**Formation energy, density and mean nearest-neighbour distance of crystals that contain molybdenum**

The table lists the formation energy, density and mean nearest-neighbour distance of 17 crystals that contain molybdenum, as calculated with optB88-vdW in SIESTA. Unlike the other values, the mean atomic mass is obtained from the formula alone.

```
crystal,structure,formation energy (eV/atom),density (g/cm³),mean nearest-neighbour distance (Å),mean atomic mass (u)
TaMo,CsCl type,-0.195,13.7,2.7968,138.4
Ta5MoC6,C2/m,-0.611,13.3,2.2236,89.4
TaAl2W3Mo2,C2,-0.136,12.8,2.5873,122.3
NbMo,CsCl type,-0.129,9.3,2.7978,94.4
Zr2HfMoC2N2,Cm,-0.991,8.5,2.2551,63.6
HfMoSi4,Cmme,-0.259,7.0,2.6625,64.5
Ba2TiMoO6,Fm-3m,-3.281,6.5,2.1870,51.4
WMoS4,R3m,-1.182,6.2,2.4331,68.0
ReWMoO9,P3m1,-2.149,6.1,1.8891,50.8
HfMoS4,P-6m2,-1.408,5.6,2.4997,67.1
WMo3S8,P-6m2,-1.201,5.5,2.4320,60.7
TaMo3S8,P-6m2,-1.254,5.4,2.4450,60.4
ZrMoSi4,Cmme,-0.273,5.3,2.6518,49.9
MoSnS4,P-6m2,-0.676,4.6,2.5442,57.1
Ti3MoSi8,P2/m,-0.287,4.4,2.6438,38.7
NbMoO5,I4mm,-2.357,3.4,1.8823,38.4
VMoO5,I4mm,-2.233,3.2,1.8173,32.4
```

A tendency is seen for the formation energy to be higher in crystals whose mean nearest-neighbour distance is larger. An exception is HfMoS4: its mean nearest-neighbour distance is larger than that of Ta5MoC6 (2.4997 Å against 2.2236 Å), yet its formation energy is lower (-1.408 eV/atom against -0.611 eV/atom). Ta5MoC6 and Ba2TiMoO6 have nearly the same mean nearest-neighbour distance (2.2236 Å and 2.1870 Å), but their formation energy differs clearly (-0.611 eV/atom and -3.281 eV/atom). The largest mean nearest-neighbour distance in the table is found for NbMo (2.7978 Å), the smallest for VMoO5 (1.8173 Å).